For 9 crystals with the zinc-blende structure, the density and lattice parameter a were calculated with LDA. The calculations were run in VASP 6.6.1, and the results are collected in the table below. The column of mean atomic masses is derived from the formula, not from the calculations.

| crystal | density (g/cm³) | mean atomic mass (u) | a (Å) |
|---|---|---|---|
| MgO | 2.9 | 20.15 | 4.5203 |
| BeSe | 4.4 | 43.99 | 5.0874 |
| MgSe | 3.4 | 51.64 | 5.8659 |
| SrO | 4.2 | 51.81 | 5.4893 |
| CaSe | 3.0 | 59.52 | 6.4289 |
| GdO | 7.9 | 86.62 | 5.2588 |
| WP | 9.3 | 107.41 | 5.3467 |
| LaTe | 5.0 | 133.25 | 7.0746 |
| InBi | 7.3 | 161.90 | 6.6511 |

The table shows a tendency for the mean atomic mass to grow as the density grows. The tendency does not hold for BeSe and CaSe: BeSe has the higher density, 4.4 g/cm³ against 3.0 g/cm³, but a lower mean atomic mass, 43.99 u against 59.52 u. The heavier atoms of CaSe would, taken alone, make it denser than BeSe. Its atoms, however, take up more room. The volume per atom is 33.2 Å³ for CaSe and 16.5 Å³ for BeSe. Since density is mean atomic mass over volume per atom, this difference decides the outcome. Among the 3 entries that contain selenium, the mean density is 3.6 g/cm³. Among the other entries, it is 6.1 g/cm³. The series BeSe 4.4 g/cm³, MgSe 3.4 g/cm³, CaSe 3.0 g/cm³ shows the density decreasing steadily as one element moves down its group.

Measured volumes are usually slightly larger than those from LDA. Densities from LDA are therefore slightly too high.